## Table of density, formation energy and volume per atom for crystals that contain arsenic

For 10 crystals that contain arsenic, we calculated the density, formation energy and volume per atom with PET-OMAD-S in UPET, and the results are listed in the table. The mean atomic mass in the table is not a calculated result. It follows directly from the chemical formula.

| crystal | density (g/cm³) | formation energy (eV/atom) | volume per atom (Å³) | mean atomic mass (u) |
|---|---|---|---|---|
| In3BSb2As2 (Amm2) | 5.796 | 0.144 | 26.81 | 93.58 |
| GaInAs2 (Pm) | 5.460 | −0.234 | 25.42 | 83.60 |
| AlIn3As2P2 (C2) | 4.779 | −0.271 | 25.33 | 72.90 |
| Al2GaIn2As5 (Cm) | 4.862 | −0.302 | 24.86 | 72.79 |
| GaInAsP (Cm) | 5.013 | −0.236 | 24.05 | 72.61 |
| K3Cu3As2 (R-3m) | 4.016 | −0.262 | 23.66 | 57.22 |
| Ga3SbAsP (Imm2) | 5.130 | −0.242 | 23.57 | 72.80 |
| Ga4InAs2P3 (R3m) | 4.766 | −0.312 | 22.18 | 63.65 |
| Al2GaAsP2 (Imm2) | 3.412 | −0.470 | 21.14 | 43.43 |
| Al3Ga3In2As6N2 (C2) | 5.034 | −0.302 | 20.56 | 62.33 |

On the whole, mean atomic mass and volume per atom move in the same direction here. Crystals with a higher mean atomic mass mostly show a larger volume per atom. The tendency does not hold everywhere. Take Ga3SbAsP and GaInAsP: Ga3SbAsP has the higher mean atomic mass, 72.80 u against 72.61 u, but its volume per atom of 23.57 Å³ is smaller than the 24.05 Å³ of GaInAsP. Another pair that goes against the trend is Ga4InAs2P3 and K3Cu3As2. The mean atomic mass of Ga4InAs2P3 is higher, 63.65 u versus 57.22 u, but its volume per atom of 22.18 Å³ is smaller than the 23.66 Å³ of K3Cu3As2. Among the crystals that contain gallium, of which there are 7, the volume per atom averages 23.11 Å³. The rest of the table averages 25.27 Å³. If we sort the table by volume per atom, In3BSb2As2 comes out on top with 26.81 Å³ and Al3Ga3In2As6N2 at the bottom with 20.56 Å³.